### Films that contain arsenic, calculated ionisation energy, band gap and electron affinity

We calculated the ionisation energy, band gap and electron affinity of 10 films that contain arsenic with LDA, using SIESTA. The results are collected in the table. The structures used here had been relaxed beforehand with PBE.

```
crystal            crystal structure    film  ionisation energy (eV)  band gap (eV)  electron affinity (eV)
Ca4AsPI2(010)                   C2/m  10.9 Å                     3.5          1.153                   2.378
GaIn2Sb2As(11-20)               P3m1   9.0 Å                     4.8          0.751                   4.056
Ga2SbAs(11-20)                   R3m   6.4 Å                     4.9          0.180                   4.761
Ga2InSbAs2(11-20)               P3m1   6.4 Å                     5.0          0.332                   4.654
AlGaInAs3(010)                  Imm2  10.4 Å                     5.1          0.800                   4.310
Al3GaSb3As(11-20)                R3m   4.3 Å                     5.2          1.519                   3.721
GaInAs2(11-20)                   R3m   4.2 Å                     5.4          1.560                   3.816
Al2Ga3As5(100)                  Imm2   4.1 Å                     5.5          1.765                   3.732
GaAlAs2(100)                  Pmn2_1   6.1 Å                     5.5          0.910                   4.590
Al2GaAs3(100)                   Imm2   4.1 Å                     5.6          1.851                   3.738
```

At the top of the range for electron affinity was Ga2SbAs(11-20) with 4.761 eV. At the bottom was Ca4AsPI2(010) with 2.378 eV. The band gap and the electron affinity mostly moved in opposite directions: where the band gap was larger, the electron affinity was usually smaller. Comparing Al2GaAs3(100) with Ca4AsPI2(010) gave an exception. Al2GaAs3(100) had a larger band gap, 1.851 eV against 1.153 eV, and still an electron affinity that was larger, 3.738 eV against 2.378 eV.